# Computed minimum direct gaps for crystals of space group Pm

Calculated minimum direct gaps (method revTPSS, code VASP) are tabulated for 11 crystals of space group Pm. The structures used here come from an earlier relaxation with PBE. No calculation is involved in the mean atomic mass. It is fixed by the formula.

\begin{tabular}{lrr}
\hline
crystal & mean atomic mass (u) & minimum direct gap (eV) \\
\hline
ScGa2BN4 & 31.4 & 2.402 \\
Ga3AlN4 & 36.5 & 2.092 \\
ScAlGa2N4 & 33.4 & 2.484 \\
Si5GeN8 & 23.2 & 4.183 \\
AlGaSbAs & 73.3 & 0.156 \\
YAlGa2N4 & 38.9 & 1.979 \\
BaCa7Zn4S12 & 44.3 & 2.360 \\
ScIn2BN4 & 42.7 & 0.812 \\
Si3Ge3N8 & 29.6 & 3.215 \\
ScAl2BN4 & 20.7 & 2.558 \\
BaSr7Zn4S12 & 58.2 & 2.385 \\
\hline
\end{tabular}

Across the table, the mean atomic mass largely falls as the minimum direct gap rises. BaSr7Zn4S12 has a larger minimum direct gap than YAlGa2N4, 2.385 eV against 1.979 eV, but a higher mean atomic mass, 58.2 u against 38.9 u. This runs against the trend. Within one group, the minimum direct gap falls with each heavier member of the series ScAl2BN4 2.558 eV, ScGa2BN4 2.402 eV, ScIn2BN4 0.812 eV. ScGa2BN4 and BaSr7Zn4S12 are close in minimum direct gap, at 2.402 eV and 2.385 eV, yet their mean atomic mass differs markedly, 31.4 u for ScGa2BN4 and 58.2 u for BaSr7Zn4S12.